### Calculated Young's modulus and lattice parameter a of crystals of space group P3m1 that contain nitrogen

This table contains Young's modulus and lattice parameter a of 13 crystals of space group P3m1 that contain nitrogen, computed at the PET-OMAD-S level with UPET 0.3.1.

```
crystal     Young's modulus (GPa)  a (Å)
Al4Ga2As5N                   63.1  3.886
ScIn2N3                     125.9  3.497
CdGeN2                      132.8  3.266
MgSnN2                      153.7  3.421
ScAlGa4N6                   206.3  3.212
Al2Ga3InN6                  234.2  3.211
ScGaInN3                    241.7  3.163
TaWN                        247.2  3.030
HfTaWN3                     288.3  3.110
AlB2PN2                     306.2  2.978
YSc2Al3N6                   351.9  3.076
HfTaV2N4                    397.0  2.904
Ta2WMoN4                    548.1  2.868
```

Where the Young's modulus is higher, the lattice parameter a is usually smaller. One exception is given by MgSnN2 and CdGeN2, with values of Young's modulus of 153.7 GPa and 132.8 GPa and values of lattice parameter a of 3.421 Å and 3.266 Å. Here the crystal with the higher Young's modulus, MgSnN2, has the larger lattice parameter a. The 4 crystals that contain tantalum have a mean lattice parameter a of 2.978 Å, against 3.301 Å for the remaining crystals. Of the listed crystals, Al4Ga2As5N has the largest lattice parameter a, at 3.886 Å, and Ta2WMoN4 the smallest, at 2.868 Å.

Calculations of this kind do not establish that every one of these crystals can be made. Some of them exist only on paper.